The entries in the table are the volume per atom and density of 12 crystals that contain calcium, computed with PBE in VASP 6.6.1. The column with the mean atomic mass is taken from the formula of each crystal rather than computed.

<table>
<tr><th>crystal</th><th>mean atomic mass (u)</th><th>volume per atom (Å³)</th><th>density (g/cm³)</th></tr>
<tr><td>CaHf (rock salt)</td><td>109.28</td><td>31.6</td><td>5.75</td></tr>
<tr><td>CaYI4 (P4/mmm)</td><td>106.10</td><td>37.7</td><td>4.67</td></tr>
<tr><td>Ca3Bi (P6/mmm)</td><td>82.30</td><td>34.5</td><td>3.96</td></tr>
<tr><td>CaRu (rock salt)</td><td>70.57</td><td>22.8</td><td>5.13</td></tr>
<tr><td>Ca2I (R3m)</td><td>69.02</td><td>37.8</td><td>3.03</td></tr>
<tr><td>CaY3Cl2 (P6/mmm)</td><td>62.95</td><td>28.0</td><td>3.73</td></tr>
<tr><td>Ca2Li2Pb (P4/mmm)</td><td>60.25</td><td>29.6</td><td>3.39</td></tr>
<tr><td>Ca2Se (CdI2 type)</td><td>53.04</td><td>33.2</td><td>2.65</td></tr>
<tr><td>KCaLaFeO6 (F-43m)</td><td>36.99</td><td>13.3</td><td>4.62</td></tr>
<tr><td>Ca2O (cubic Laves)</td><td>32.05</td><td>28.9</td><td>1.84</td></tr>
<tr><td>CaSc2N2 (P-3m1)</td><td>31.60</td><td>15.9</td><td>3.29</td></tr>
<tr><td>CaH (P6_3/mmc)</td><td>20.54</td><td>17.7</td><td>1.93</td></tr>
</table>

The volume per atom ranges from 13.3 Å³ for KCaLaFeO6 to 37.8 Å³ for Ca2I. There is a general tendency in the table for the mean atomic mass to be higher when the volume per atom is larger. An exception is found in Ca2I and CaHf, where the crystal with the larger volume per atom, Ca2I (37.8 Å³ against 31.6 Å³), has the lower mean atomic mass, 69.02 u against 109.28 u. CaYI4 and Ca2I have nearly the same volume per atom (37.7 Å³ and 37.8 Å³), but clearly different values of mean atomic mass, 106.10 u and 69.02 u.